**Computed effective hole mass and band gap in crystals that contain molybdenum**

For this exercise I calculated the effective hole mass and band gap of 15 crystals that contain molybdenum with GLLB-SC, running GPAW 26.7.0, and collected the results in the table below. The crystal structures come from an earlier relaxation with PBE+D3(BJ). The mean atomic mass in the table is not a result of the calculations. It follows from the formula alone.

| crystal | structure | mean atomic mass (u) | hole mass (mₑ) | band gap (eV) |
|---|---|---|---|---|
| W2Mo2Te3Se5 | P3m1 | 111 | 1.204 | 0.5 |
| MoTeSe | P-6m2 | 101 | 0.732 | 0.7 |
| Mo4Se7S | P3m1 | 81 | 1.117 | 1.0 |
| MoTeSe | Pmma | 101 | 1.622 | 1.0 |
| W2Mo2TeSe7 | P3m1 | 103 | 1.459 | 1.0 |
| Mo3SeS5 | Cm | 59 | 0.761 | 1.2 |
| MoSe2 | R3m | 85 | 0.915 | 1.2 |
| WMo2Se3S3 | Cm | 79 | 0.791 | 1.2 |
| MoS2 | R3m | 53 | 0.709 | 1.2 |
| WMo3S8 | Pmm2 | 61 | 0.687 | 1.2 |
| MoS2 | P6_3/mmc | 53 | 0.705 | 1.2 |
| W2Mo2Se3S5 | Pm | 80 | 0.811 | 1.2 |
| WMo3S8 | Imm2 | 61 | 0.690 | 1.2 |
| WMoS4 | P-6m2 | 68 | 0.670 | 1.3 |
| WMoS4 | Cm | 68 | 0.682 | 1.3 |

In most cases, the crystals whose band gap is larger are those whose effective hole mass is smaller. Among the exceptions I count MoSe2 and MoTeSe (P-6m2). Here the crystal with the larger band gap, MoSe2 (1.2 eV against 0.7 eV), has the larger effective hole mass (0.915 mₑ against 0.732 mₑ).

If I take only the 4 crystals that contain tellurium, the mean effective hole mass is 1.254 mₑ. Without them it is 0.776 mₑ. The largest effective hole mass in the table belongs to MoTeSe (Pmma) (1.622 mₑ), the smallest to WMoS4 (P-6m2) (0.670 mₑ).

Whether all of these crystals can be made is not something these calculations show. Some of them exist only on paper.